**Table of band gap and density for crystals that contain scandium**

Band gap and density, calculated with PBE in VASP, for 8 crystals that contain scandium. Values are below.

```
crystal,band gap (eV),density (g/cm³)
Sc2TaSbN4 (P-6m2),0.000,7.781
Ba2ScNbO6 (Fm-3m),2.728,5.930
YSc3In2N6 (Cm),0.975,5.901
NaSc2AgTe4 (P4/mmm),0.000,5.647
Sc3TlB (Pm-3m),0.000,5.631
ScZnInC2 (P-4m2),0.225,5.260
Sc2GeTe4 (R-3m),0.000,4.930
LaYSc2O6 (P-3m1),3.229,4.732
```

Band gap and density do not follow each other here in any clear way.